We calculated the mean nearest-neighbour distance and density of 12 crystals that contain strontium with HSE12s as implemented in the unnamed plane-wave code, and the values are collected in the table. Unlike the other columns, the mean atomic mass was derived from the chemical formula rather than from the calculations.

<table>
<tr><th>crystal</th><th>mean nearest-neighbour distance (Å)</th><th>density (g/cm³)</th><th>mean atomic mass (u)</th></tr>
<tr><td>SrCu2O3 (Cmmm)</td><td>2.0034</td><td>5.5</td><td>43.8</td></tr>
<tr><td>SrZn2O3 (Cmmm)</td><td>2.0417</td><td>5.3</td><td>44.4</td></tr>
<tr><td>Sr2CaRuO6 (I4/m)</td><td>2.0556</td><td>5.2</td><td>41.2</td></tr>
<tr><td>SrYFe2O5 (P4/mmm)</td><td>2.0969</td><td>5.5</td><td>40.9</td></tr>
<tr><td>Sr2Ti2O5 (P4/mmm)</td><td>2.1096</td><td>5.1</td><td>39.0</td></tr>
<tr><td>SrCd2O3 (Cmmm)</td><td>2.2211</td><td>6.2</td><td>60.1</td></tr>
<tr><td>SrGa3Pt (I4mm)</td><td>2.6707</td><td>7.9</td><td>98.4</td></tr>
<tr><td>SrRhAs (P6_3/mmc)</td><td>2.7056</td><td>6.4</td><td>88.5</td></tr>
<tr><td>SrIrAs (P6_3/mmc)</td><td>2.7071</td><td>8.5</td><td>118.3</td></tr>
<tr><td>SrPtAs (P6_3/mmc)</td><td>2.7473</td><td>8.4</td><td>119.2</td></tr>
<tr><td>SrPdAs (P6_3/mmc)</td><td>2.7588</td><td>6.3</td><td>89.7</td></tr>
<tr><td>SrZnSi (P6_3/mmc)</td><td>2.7842</td><td>4.1</td><td>60.4</td></tr>
</table>

Of the crystals in the table, SrIrAs had the highest density (8.5 g/cm³) and SrZnSi the lowest density (4.1 g/cm³). Crystals with a higher density generally had a higher mean atomic mass, although the trend was not strict. The trend was broken by SrYFe2O5 and SrZnSi: although the density was higher for SrYFe2O5 (5.5 g/cm³) than for SrZnSi (4.1 g/cm³), the mean atomic mass of SrYFe2O5 was lower, at 40.9 u against 60.4 u. Although the atoms of SrZnSi are heavier, it is the less dense of the two because they take up more room, with a volume per atom of 24.223 Å³ against 12.246 Å³ for SrYFe2O5. A mean density of 7.4 g/cm³ was found for the 4 crystals that contain arsenic, against 5.6 g/cm³ for the others.